### Calculated maximum shift of a host atom and defect formation energy of lithium interstitials

This table holds the maximum shift of a host atom and defect formation energy that I calculated for 14 lithium interstitials. The calculations were done with MACE-MPA-0 in MACE.

```
crystal    crystal structure                                                                    defect  max. shift of a host atom (Å)  defect formation energy (eV)
AlP              zinc blende                                         Li interstitial, cell of 33 atoms                           0.07                           0.3
Si2GeSn                P-4m2                                         Li interstitial, cell of 33 atoms                           0.06                          −0.2
Mg3Zn2O5                R-3m                                         Li interstitial, cell of 41 atoms                           0.37                           1.9
Si3GeO8                   C2                                         Li interstitial, cell of 25 atoms                           0.28                          −1.0
CaO                   I4/mmm  Li interstitial, +3% biaxial strain in the (001) plane, cell of 33 atoms                           0.24                           0.8
LiZnPS4                  I-4                                         Li interstitial, cell of 36 atoms                           0.14                          −1.7
Si11Ge                    C2                                         Li interstitial, cell of 37 atoms                           0.09                           0.2
AgSbTe2                 R-3m                                         Li interstitial, cell of 29 atoms                           0.25                          −0.8
Ga2In3As5               Imm2                                         Li interstitial, cell of 31 atoms                           0.10                          −0.4
Sn3N4                 P6_3/m                                         Li interstitial, cell of 29 atoms                           0.50                          −1.0
Na3SbO3                I-43m                                         Li interstitial, cell of 29 atoms                           0.40                          −0.2
Al3InO6                   R3                                         Li interstitial, cell of 41 atoms                           0.24                           0.1
Ge2SiN4                   Cc                                         Li interstitial, cell of 29 atoms                           0.21                           1.1
Ge3Sn3N8                 P-6                                         Li interstitial, cell of 29 atoms                           0.18                          −1.1
```

The largest value of defect formation energy in this set, 1.9 eV, is that of the Li interstitial in Mg3Zn2O5. The smallest, −1.7 eV, is that of the Li interstitial in LiZnPS4. No clear connection between the maximum shift of a host atom and the defect formation energy shows up in these results. The pure elements serve as the source and sink of exchanged atoms, and the defects are neutral.